**Density and mean nearest-neighbour distance of crystals that contain palladium, calculated values**

For 19 crystals that contain palladium, we calculated the density and mean nearest-neighbour distance with r2SCAN, using VASP. The results are given below. Unlike the other columns, the mean atomic mass is derived from the formula rather than calculated.

```
crystal	structure	density (g/cm³)	mean nearest-neighbour distance (Å)	mean atomic mass (u)
Li2PdH2	I4/mmm	4.2	1.79	24.46
Ta2PdO6	P-42_1m	8.6	1.93	62.70
BaPd4O8	R-3m	5.5	2.10	53.15
PdPtSi2	Pm	9.9	2.43	89.42
PdSi	P4/nmm	7.9	2.45	67.25
Pd7Se2	P2_1/c	10.5	2.47	100.32
Co5Pd3	Amm2	10.2	2.52	76.74
Al2Pd3	I4/mmm	8.7	2.56	74.64
Au2Pd10SeS	I4/mmm	11.7	2.56	112.08
Ti2Pd3	Cmcm	8.9	2.63	83.00
AuPd2	fluorite	11.9	2.65	136.60
GaAuPd2	P4_2/mmc	12.9	2.66	119.88
LuPdGe	P6_3mc	10.3	2.67	118.01
Zr9Pd11	I4/m	9.0	2.77	99.58
In4AuPd	P4/mmm	9.3	2.79	127.11
Cs2PdBr6	Fm-3m	4.5	2.79	94.63
AuPd2Sn	Heusler	13.0	2.80	132.13
LaInPd2	P6_3/mmc	8.8	2.86	116.64
La9Pd5Pt	P1	7.8	3.00	131.82
```

The mean nearest-neighbour distance spans from 1.79 Å for Li2PdH2 to 3.00 Å for La9Pd5Pt. Where the mean nearest-neighbour distance is larger, the mean atomic mass is usually higher too.

Compared with AuPd2, LaInPd2 has a larger mean nearest-neighbour distance (2.86 Å against 2.65 Å) but a lower mean atomic mass (116.64 u against 136.60 u), contrary to the trend. Ti2Pd3 and AuPd2 have nearly the same mean nearest-neighbour distance (2.63 Å and 2.65 Å) but clearly different values of the mean atomic mass (83.00 u and 136.60 u).